## Computed densities of states near the Fermi level of crystals that contain tungsten

Calculations with vdW-DF2 in SIESTA yield the densities of states near the Fermi level for 10 crystals that contain tungsten. These values make up the table. The crystal structures had been relaxed beforehand with a different method, r2SCAN. Unlike the other columns, the mean atomic mass requires no calculation beyond the formula.

| crystal | structure | DOS within 0.2 eV of the Fermi level (states/eV per atom) | mean atomic mass (u) |
|---|---|---|---|
| NbW | R-3m | 1.179 | 138.37 |
| W5Mo2 | Fmmm | 0.556 | 158.73 |
| TiW | R-3m | 1.510 | 115.85 |
| TaW | R-3m | 1.141 | 182.39 |
| HfTiWC | P-6m2 | 0.957 | 105.55 |
| HfW2C3 | P-3m1 | 0.462 | 97.03 |
| CuIrWMo | Pmm2 | 0.677 | 133.89 |
| TaWGe | P4/nmm | 0.685 | 145.81 |
| HfTaWC | P-6m2 | 0.880 | 138.82 |
| ZrHfWC | P-6m2 | 0.900 | 116.39 |

Of all crystals in the table, TiW has the highest density of states near the Fermi level, at 1.510 states/eV per atom. The lowest density of states near the Fermi level belongs to HfW2C3, at 0.462 states/eV per atom. Within this set, knowing the density of states near the Fermi level of a crystal says little about its mean atomic mass.

Such calculations cannot establish that all of these crystals can be made. Some of them have only been described on paper.